## Crystals that contain tin: calculated minimum direct gap, density and mean nearest-neighbour distance

Calculations with GPAW at the revPBE level supply the minimum direct gap, density and mean nearest-neighbour distance of the 14 crystals that contain tin assembled in the table.

| crystal | structure | minimum direct gap (eV) | density (g/cm³) | mean nearest-neighbour distance (Å) |
|---|---|---|---|---|
| HfNiSn | half-Heusler | 1.2 | 10.16 | 2.66 |
| ZrNiSn | half-Heusler | 0.9 | 7.59 | 2.67 |
| BaSnO3 | cubic perovskite | 0.8 | 6.80 | 2.28 |
| SnO2 | rutile | 0.7 | 6.56 | 2.09 |
| SnC | zinc blende | 0.5 | 6.52 | 2.21 |
| GeSn3O8 | Cmmm | 0.6 | 6.43 | 2.00 |
| ZrSnO4 | P-4m2 | 1.9 | 6.33 | 2.05 |
| GeSnO4 | Cmmm | 0.6 | 6.26 | 1.96 |
| SiSn3O8 | Cmmm | 1.0 | 6.17 | 1.94 |
| TiSnO4 | Cmmm | 1.6 | 5.41 | 2.01 |
| NaSnN | P6_3mc | 1.2 | 4.68 | 2.34 |
| MgSnSeS | R3m | 0.8 | 4.46 | 2.79 |
| Si7Sn | P-43m | 0.3 | 2.92 | 2.43 |
| SnSiO4 | F-43m | 2.7 | 2.52 | 1.69 |

No consistent connection between the mean nearest-neighbour distance and the minimum direct gap emerges from these data. With almost matching mean nearest-neighbour distances of 2.00 Å and 2.01 Å, GeSn3O8 and TiSnO4 nonetheless differ distinctly in minimum direct gap (0.6 eV versus 1.6 eV). Si7Sn has the smallest minimum direct gap in the table, 0.3 eV, whereas that of SnSiO4, 2.7 eV, is the largest.